Using GPAW 26.7.0 with rSCAN, I calculated the effective electron mass, effective hole mass and minimum direct gap of 9 crystals of three elements, and these are the values. Unlike the other columns, the mean atomic mass follows directly from the formula.

| crystal | structure | electron mass (mₑ) | hole mass (mₑ) | mean atomic mass (u) | minimum direct gap (eV) |
|---|---|---|---|---|---|
| TaCu3S4 | P-43m | 1.20 | 0.8 | 62.5 | 2.53 |
| LaTaO4 | P-4m2 | 0.85 | 2.9 | 64.0 | 3.07 |
| ScNiSb | half-Heusler | 0.81 | 0.3 | 75.1 | 1.38 |
| YGaO3 | P6_3/mmc | 0.36 | 1.2 | 41.3 | 3.36 |
| B3Sb2As | P3m1 | 0.30 | 0.2 | 58.5 | 1.24 |
| GaB5As6 | Pmm2 | 0.29 | 0.3 | 47.8 | 0.67 |
| ZnCdTe2 | P3m1 | 0.10 | 0.3 | 108.2 | 1.21 |
| In3AsP2 | P3m1 | 0.05 | 0.1 | 80.2 | 0.59 |
| HgZnTe2 | P3m1 | 0.05 | 0.1 | 130.3 | 0.45 |

In general, where the minimum direct gap is larger, the effective hole mass tends to be larger too. B3Sb2As and GaB5As6 go against this. B3Sb2As has the larger minimum direct gap of the two (1.24 eV against 0.67 eV), but its effective hole mass of 0.2 mₑ is smaller than the 0.3 mₑ of GaB5As6. The mean minimum direct gap is 0.83 eV for the 3 crystals that contain arsenic and 2.00 eV for the remaining ones.